## Calculated elastic constant C33, elastic constant C11, Young's modulus and formation energy for crystals of space group R-3m that contain nitrogen

The table gives elastic constant C33, elastic constant C11, Young's modulus and formation energy of 9 crystals of space group R-3m that contain nitrogen. These are calculated values, obtained with PBEsol in SIESTA.

| crystal | C33 (GPa) | C11 (GPa) | Young's modulus (GPa) | formation energy (eV/atom) |
|---|---|---|---|---|
| CdCN2 | 263.75 | 118 | 52.23 | 0.0015 |
| NaN3 | 97.13 | 35 | 16.49 | −0.2984 |
| MgGeN2 | 414.12 | 435 | 358.50 | −0.6379 |
| Li4IN | 67.73 | 74 | 60.37 | −0.8697 |
| Sc2In3N5 | 349.95 | 367 | 276.80 | −0.9547 |
| Li4BrN | 75.88 | 86 | 71.25 | −0.9982 |
| YAlN2 | 412.60 | 357 | 278.15 | −1.6152 |
| ScAlN2 | 512.47 | 483 | 406.11 | −1.8836 |
| Y3Sc2N5 | 368.45 | 358 | 324.48 | −2.1833 |

In most cases, a higher formation energy goes with a lower Young's modulus. Compare MgGeN2 and Li4BrN. Formation energy: −0.6379 eV/atom and −0.9982 eV/atom. Young's modulus: 358.50 GPa and 71.25 GPa. So MgGeN2 has the higher formation energy but the higher Young's modulus. The formation energy ranges from −2.1833 eV/atom for Y3Sc2N5 to 0.0015 eV/atom for CdCN2. For crystals that contain scandium (3 of them), the average formation energy is −1.6739 eV/atom. For the others it is −0.7363 eV/atom.